## Maximum shift of a host atom and defect formation energy in oxygen vacancies

This table reports calculated maximum shift of a host atom and defect formation energy for 16 oxygen vacancies. The calculations used MACE-MPA-0 in MACE 0.3.16.

| crystal | crystal structure | defect | max. shift of a host atom (Å) | defect formation energy (eV) |
|---|---|---|---|---|
| Ba2TiTaO6 | P4/mmm | O vacancy (next to 1 Ta and 1 Ti), cell of 29 atoms | 0.07 | 6.4 |
| La2SO2 | P-3m1 | O vacancy, cell of 29 atoms | 0.16 | 6.3 |
| Mg3ZnO4 | Pmmm | O vacancy (site 2 of 3), cell of 31 atoms | 0.28 | 5.9 |
| MgZn3O4 | P3m1 | O vacancy (site 3 of 4), cell of 31 atoms | 0.33 | 5.9 |
| Li2SiO3 | Cmc2_1 | O vacancy (4-fold site), cell of 35 atoms | 0.51 | 5.9 |
| Mg5Cd2O7 | C2/m | O vacancy (site 3 of 4), cell of 41 atoms | 0.73 | 5.9 |
| Si3GeO8 | C2/m | O vacancy (site 1 of 3), cell of 35 atoms | 0.20 | 5.8 |
| Li6ZnO4 | P4_2/nmc | O vacancy, cell of 43 atoms | 0.34 | 5.5 |
| AlGaO3 | Cm | O vacancy (next to 1 Al and 3 Ga), cell of 29 atoms | 0.42 | 5.5 |
| ZrTiPb2O6 | I4mm | O vacancy (next to 1 Zr), cell of 29 atoms | 0.20 | 4.8 |
| SiGe2SnO8 | C2/m | O vacancy (next to 2 Ge and 1 Sn), cell of 35 atoms | 0.63 | 4.4 |
| MgZn5O6 | P3m1 | O vacancy (site 4 of 6), cell of 35 atoms | 0.33 | 4.3 |
| Na4SnO3 | Cc | O vacancy (site 2 of 3), cell of 31 atoms | 0.26 | 4.0 |
| SnSiO4 | Cmmm | O vacancy (4-fold site), +1.5% biaxial strain in the (010) plane, cell of 23 atoms | 0.85 | 3.6 |
| ZnCdO2 | P4/mmm | O vacancy (next to 4 Cd and 2 Zn), cell of 31 atoms | 0.15 | 3.3 |
| LiInO | P4/mmm | O vacancy, −1.5% biaxial strain in the (001) plane, cell of 23 atoms | 0.18 | 2.2 |

In this set, maximum shift of a host atom and defect formation energy do not appear to be related in any clear way. The O vacancy in Ba2TiTaO6 has the highest defect formation energy in the table (6.4 eV), and the O vacancy in LiInO the lowest defect formation energy (2.2 eV). The mean defect formation energy is 4.0 eV among the 3 crystals that contain tin and 5.2 eV among the remainder. The defects are neutral, and their energies refer to atoms exchanged with the pure elements.